The following table summarises mean nearest-neighbour distance and band gap for 16 crystals that contain calcium. The values were computed in the unnamed code at the r2SCAN+SOC level. The column of mean atomic mass is derived from the chemical formula alone.

| crystal | structure | mean nearest-neighbour distance (Å) | band gap (eV) | mean atomic mass (u) |
|---|---|---|---|---|
| CaGa2 | P6_3/mmc | 2.757 | 0.00 | 60 |
| CaMg2 | P6/mmm | 3.226 | 0.00 | 30 |
| CaZnTe2 | P-31m | 3.019 | 0.00 | 90 |
| BaCaPb4 | Pnma | 3.218 | 0.00 | 168 |
| CaZn5Te6 | P-31m | 2.893 | 0.00 | 94 |
| CaIn2 | P6_3/mmc | 3.031 | 0.00 | 90 |
| CaLiGa | P-6m2 | 2.922 | 0.00 | 39 |
| CaCd2 | P6/mmm | 3.040 | 0.00 | 88 |
| Ca2ZnTe3 | P6_322 | 3.095 | 0.00 | 88 |
| Ca3SiTe | P-6m2 | 3.107 | 0.35 | 55 |
| Ca3SiS | P3m1 | 2.886 | 1.08 | 36 |
| CaWS4 | I4_1/a | 2.324 | 1.16 | 59 |
| CaZrSeC | P3m1 | 2.262 | 1.22 | 56 |
| CaCu2SiSeS3 | Cm | 2.264 | 1.83 | 46 |
| CaMoO4 | I4_1/a | 1.888 | 3.80 | 33 |
| CaPbF4 | P4/mmm | 2.420 | 4.52 | 54 |

- Of the crystals listed, CaMg2 has the largest mean nearest-neighbour distance, at 3.226 Å, and CaMoO4 the smallest, at 1.888 Å.
- The band gap and the mean nearest-neighbour distance tend to move in opposite directions, a larger band gap usually being accompanied by a smaller mean nearest-neighbour distance.
- An exception is seen for Ca3SiTe and CaGa2: Ca3SiTe has the larger band gap of the two (0.35 eV against 0.00 eV), yet its mean nearest-neighbour distance is larger (3.107 Å against 2.757 Å).